**Table of electron affinity, ionisation energy and band gap: films with (11-20) faces**

Each row below is one of 10 films with (11-20) faces, with its electron affinity, ionisation energy and band gap as calculated by VASP using HSE06. Structure relaxation was done in an earlier step, using PBEsol.

```
crystal	crystal structure	film	electron affinity (eV)	ionisation energy (eV)	band gap (eV)
AgBiPI(11-20)	R3m	8.1 Å	4.1	5.298	1.183
GaTlAsP(11-20)	R3m	8.3 Å	3.9	5.355	1.465
Al5Sb3As2(11-20)	–	11 Å, As at the surface	3.8	5.652	1.850
TiSiC2(11-20)	R3m	4.8 Å	3.7	4.558	0.848
GaInSb2(11-20)	P3m1	11.1 Å	3.7	4.995	1.335
PbS(11-20)	NiAs type	8.1 Å	3.3	4.759	1.457
ZnCdTeSe(11-20)	R3m	4.3 Å	3.1	6.066	2.968
Mg4TeSeS2(11-20)	P3m1	4.2 Å	2.8	6.785	3.954
Na3I2Br(11-20)	P-6m2	8.6 Å	2.3	6.891	4.640
Sc2Al5In3N10(11-20)	–	8 Å, Sc at the surface	2.2	4.943	2.705
```

The highest ionisation energy in this set belongs to Na3I2Br(11-20) (6.891 eV). The lowest belongs to TiSiC2(11-20) (4.558 eV). There is a general trend in the table for the ionisation energy to be higher where the band gap is larger. An example that goes the other way: the band gap of PbS(11-20) (1.457 eV) is larger than that of AgBiPI(11-20) (1.183 eV), and still PbS(11-20) has a lower ionisation energy, 4.759 eV compared with 5.298 eV.